**The density, minimum direct gap and volume per atom of crystals that contain oxygen**

For 13 crystals that contain oxygen we have calculated the density, minimum direct gap and volume per atom with optB88-vdW, using SIESTA 5.4.2, and the results are collected in the following table. One column stands apart: the mean atomic mass is fixed by the formula and is not a result of the calculations.

| crystal | mean atomic mass (u) | density (g/cm³) | minimum direct gap (eV) | volume per atom (Å³) |
|---|---|---|---|---|
| AlGaIn2O6 (Cm) | 42.2 | 5.75 | 1.17 | 12.2 |
| Ca4BiPO (I4mm) | 59.5 | 4.05 | 1.27 | 24.4 |
| ZnPb3O4 (I4mm) | 93.9 | 7.94 | 1.87 | 19.6 |
| KScZr2O6 (P4/mmm) | 36.2 | 4.40 | 2.00 | 13.7 |
| LuTaO4 (Cmmm) | 70.0 | 8.91 | 2.54 | 13.0 |
| NaLiCrO4 (Cmcm) | 20.8 | 2.73 | 2.63 | 12.7 |
| LaGaO3 (cubic perovskite) | 51.3 | 7.07 | 3.51 | 12.1 |
| LaAlO3 (R-3c) | 42.8 | 6.35 | 3.95 | 11.2 |
| LuScCl2O2 (P4mm) | 53.8 | 5.56 | 3.96 | 16.1 |
| LiAlO2 (P4_12_12) | 16.5 | 2.53 | 4.62 | 10.8 |
| Mg2SiO4 (spinel) | 20.1 | 3.46 | 4.78 | 9.7 |
| SiO2 (P6_222) | 20.0 | 2.37 | 5.84 | 14.0 |
| Li2BeSiO4 (Pc) | 14.4 | 2.64 | 6.28 | 9.0 |

Of all the crystals in the table, LuTaO4 has the highest density, 8.91 g/cm³, and SiO2 the lowest, 2.37 g/cm³. On the whole, the density is higher where the mean atomic mass is higher. This is a tendency, not a strict law. Compare Ca4BiPO with AlGaIn2O6. The mean atomic mass is 59.5 u for Ca4BiPO and 42.2 u for AlGaIn2O6, so that of Ca4BiPO is higher. Even so, the density of Ca4BiPO, 4.05 g/cm³, is lower than that of AlGaIn2O6, 5.75 g/cm³. The atoms of Ca4BiPO are heavier than those of AlGaIn2O6, yet Ca4BiPO is less dense. The explanation is that each atom takes up more room, 24.4 Å³ against 12.2 Å³, and since density is mean atomic mass over volume per atom, the volume wins. If we separate the 3 crystals that contain lithium from the rest, the mean density is 2.63 g/cm³ in the first group and 5.59 g/cm³ in the second.